**Table of minimum optical phonon frequency and Poisson's ratio for crystals that contain niobium**

The data set covers 9 crystals that contain niobium. For each of them the table gives the minimum optical phonon frequency and Poisson's ratio, calculated with PBE in CP2K 2026.2.

```
crystal            min. optical phonon at Γ (cm⁻¹)  Poisson's ratio
NbNiMo2 (Heusler)                              105            0.403
HfNbO4 (C2/m)                                  -31            0.366
TiNbRu2 (P4/mmm)                               133            0.335
NbW2 (I4/mmm)                                  153            0.305
NbAs (I4_1md)                                  142            0.279
NbAs (NiAs type)                               181            0.255
TaNbP2 (Pmm2)                                  121            0.238
NbN (I4_1md)                                   212            0.202
TaNbN2 (Imm2)                                  190            0.199
```

The minimum optical phonon frequency ranges from -31 cm⁻¹ for HfNbO4 up to 212 cm⁻¹ for NbN. The Poisson's ratio and the minimum optical phonon frequency tend to run against each other: where the Poisson's ratio is higher, the minimum optical phonon frequency is mostly lower. Against this tendency, the minimum optical phonon frequency of NbW2 (153 cm⁻¹) is higher than that of TaNbP2 (121 cm⁻¹), although NbW2 has a higher Poisson's ratio (0.305 against 0.238). I list imaginary phonon frequencies as negative numbers. Where one appears, the structure is not stable in the form given.